In this section we compare 18 point defects in crystals that contain potassium. With r2SCAN in VASP 6.6.1, we calculate their maximum atomic spin moment and maximum gap near the Fermi level, which the table lists. Before these calculations, we relax the crystal structures with PBEsol.

| crystal | crystal structure | defect | max. spin moment of an atom (μB) | max. gap near the Fermi level (eV) |
|---|---|---|---|---|
| KLiSnN2 | P-4m2 | Ga-doped, cell of 30 atoms | 0.14 | 0.771 |
| K3Li3AsP | R3m | Sn-doped, cell of 32 atoms | 0.39 | 0.785 |
| K2MnS2 | Ibam | 25% Ba | 3.96 | 0.997 |
| K2SnO3 | Pnma | Sn vacancy, cell of 23 atoms | 0.42 | 1.266 |
| KNbO3 | P4mm | Hf-doped, cell of 30 atoms | 0.08 | 2.251 |
| RbKTiCl6 | F-43m | Rb interstitial, cell of 37 atoms | 0.26 | 2.371 |
| K2PdCl4 | P4/mmm | Pd vacancy, +0.75% biaxial strain in the (001) plane, cell of 27 atoms | 0.23 | 2.658 |
| KMgF3 | cubic perovskite | Sb-doped, cell of 35 atoms | 0.34 | 2.998 |
| KNa4Cl5 | Immm | H interstitial, cell of 31 atoms | 0.35 | 3.051 |
| K2PtF6 | P-3m1 | K vacancy, cell of 26 atoms | 0.17 | 3.058 |
| Rb2KTaO8 | I-42m | Rb vacancy, cell of 23 atoms | 0.11 | 3.881 |
| RbKIBr | P4/mmm | Br vacancy, cell of 31 atoms | 0.01 | 3.973 |
| KAlSiO4 | P6_3 | Al vacancy, cell of 41 atoms | 0.54 | 4.375 |
| K2SiF6 | Fm-3m | H interstitial, cell of 37 atoms | 0.39 | 4.692 |
| CsKIBr | Pmm2 | K vacancy, +1% biaxial strain in the (100) plane, cell of 31 atoms | 0.08 | 4.714 |
| KClO3 | R3m | Sr-doped, cell of 35 atoms | 0.09 | 4.936 |
| KBe2BO3F2 | R32 | Zn-doped, cell of 36 atoms | 0.30 | 5.566 |
| KAlF4 | P4/mbm | F interstitial, cell of 25 atoms | 0.60 | 5.918 |

- We find no clear connection between the maximum atomic spin moment and the maximum gap near the Fermi level of these crystals.
- Of all the crystals here, the F interstitial in KAlF4 shows the largest maximum gap near the Fermi level, at 5.918 eV, while Ga-doped KLiSnN2 shows the smallest maximum gap near the Fermi level, at 0.771 eV.
- The 5 crystals that contain fluorine have a mean maximum gap near the Fermi level of 4.446 eV, while the others average 2.771 eV.